For 11 crystals that contain gold, the minimum direct gap and density were calculated with PBEsol. The calculations were done in GPAW. The table shows the results.

| crystal | minimum direct gap (eV) | density (g/cm³) |
|---|---|---|
| AuAsP2S7 (C2) | 1.1 | 3.593 |
| K3AuO (Pm-3m) | 0.5 | 3.913 |
| K2AuP (Cmcm) | 0.8 | 4.649 |
| Li2AuCl3 (P-3m1) | 1.9 | 4.882 |
| Rb2CuAuO4 (Amm2) | 1.0 | 4.987 |
| Cs2AuAsF6 (Fm-3m) | 1.5 | 5.854 |
| ZnAu2SiS4 (I-4) | 0.6 | 6.364 |
| LiAuCl2 (P4/mmm) | 0.6 | 6.449 |
| AuSi2N3 (Cmc2_1) | 1.7 | 7.306 |
| AuCl (I4_1/amd) | 1.4 | 7.819 |
| AuBiO2 (P3m1) | 0.9 | 10.447 |

Knowing the minimum direct gap of a crystal in this table does not help much to guess its density.